Calculated elastic constant C12, c-axis product of resistivity and mean free path and minimum optical phonon frequency for crystals of space group R3m that contain carbon

All 11 crystals of space group R3m that contain carbon in the table were calculated in the unnamed plane-wave code with r2SCAN, and the elastic constant C12, c-axis product of resistivity and mean free path and minimum optical phonon frequency given are the resulting values.

| crystal | C12 (GPa) | c-axis product of resistivity and mean free path (×10⁻¹⁶ Ω m²) | min. optical phonon at Γ (cm⁻¹) |
|---|---|---|---|
| TaVWC2 | 147 | 6.418 | 96.52 |
| TaNbMoC2 | 142 | 7.405 | 105.55 |
| TaVMoC2 | 130 | 6.956 | 107.82 |
| HfVMoC2 | 112 | 18.237 | 112.99 |
| ZrVWC2 | 108 | 16.021 | 116.20 |
| ZrNbMoC2 | 104 | 19.264 | 125.82 |
| WMoC | 184 | 11.457 | 135.58 |
| TiNbMoC2 | 100 | 15.134 | 146.02 |
| TiVMoC2 | 106 | 13.284 | 151.86 |
| TaSiC2 | 117 | 13.798 | 152.91 |
| NbVCS | 48 | 26.838 | 199.90 |

The c-axis product of resistivity and mean free path and the elastic constant C12 run roughly against each other in this table, in that a larger c-axis product of resistivity and mean free path usually comes with a lower elastic constant C12. This does not hold for HfVMoC2 and TiNbMoC2. The c-axis product of resistivity and mean free path of HfVMoC2 is larger (18.237 ×10⁻¹⁶ Ω m² against 15.134 ×10⁻¹⁶ Ω m²), but its elastic constant C12 of 112 GPa is higher than the 100 GPa of TiNbMoC2. The c-axis product of resistivity and mean free path is largest for NbVCS and smallest for TaVWC2, at 26.838 ×10⁻¹⁶ Ω m² and 6.418 ×10⁻¹⁶ Ω m² respectively.